Here we give the volume per atom and density of 9 crystals of two elements. The values come from PBE+D4 calculations in VASP. The mean atomic mass needs no calculation. The formula fixes it.

| crystal | volume per atom (Å³) | mean atomic mass (u) | density (g/cm³) |
|---|---|---|---|
| Ta4O (P4/mmm) | 15.47 | 148 | 15.88 |
| PtSe2 (CdI2 type) | 19.78 | 118 | 9.88 |
| FeI2 (CdI2 type) | 29.82 | 103 | 5.75 |
| SnSe (zinc blende) | 37.37 | 99 | 4.39 |
| InAs (wurtzite) | 28.55 | 95 | 5.52 |
| CdS (P3m1) | 27.97 | 72 | 4.29 |
| KBr (rock salt) | 36.01 | 60 | 2.74 |
| TiSi2 (Immm) | 13.76 | 35 | 4.18 |
| Na2S (antifluorite) | 23.07 | 26 | 1.87 |

Crystals with a higher mean atomic mass mostly have a higher density as well. There are exceptions. Compare SnSe and InAs: mean atomic mass 99 u and 95 u, density 4.39 g/cm³ and 5.52 g/cm³. Here the crystal with the higher mean atomic mass has the lower density, against the trend. Density equals mean atomic mass divided by volume per atom. For SnSe the mean atomic mass is larger than for InAs. But the volume per atom is larger too, 37.37 Å³ against 28.55 Å³. The volume wins, and SnSe is less dense. Ta4O has the highest density in the table, 15.88 g/cm³. Na2S has the lowest, 1.87 g/cm³.